We calculated the band gaps for 7 crystals of two elements, using DD-PBE0 in VASP, and collected the results in the table that follows. All crystal structures had been relaxed with HSE06+D3 before these calculations were run. We didn't calculate the mean atomic mass. You can read it off the chemical formula.

| crystal | mean atomic mass (u) | band gap (eV) |
|---|---|---|
| HfSe2 (CdI2 type) | 112 | 1.017 |
| PtS2 (CdI2 type) | 86 | 1.015 |
| Te2C (Pbcn) | 89 | 1.866 |
| CO2 (Pbcn) | 15 | 12.041 |
| WS2 (P6_3/mmc) | 83 | 1.554 |
| CS2 (Pbcn) | 25 | 5.596 |
| Se2C (Pbcn) | 57 | 4.197 |

If you sort by band gap, the mean atomic masses tend to drop as you go, so a larger band gap mostly goes with a lower mean atomic mass. Compare HfSe2 with PtS2. The band gap is larger for HfSe2 (1.017 eV against 1.015 eV), but the mean atomic mass of HfSe2 is higher (112 u against 86 u). Of the crystals here, 4 contain carbon. Their mean band gap is 5.925 eV, against 1.195 eV for the others.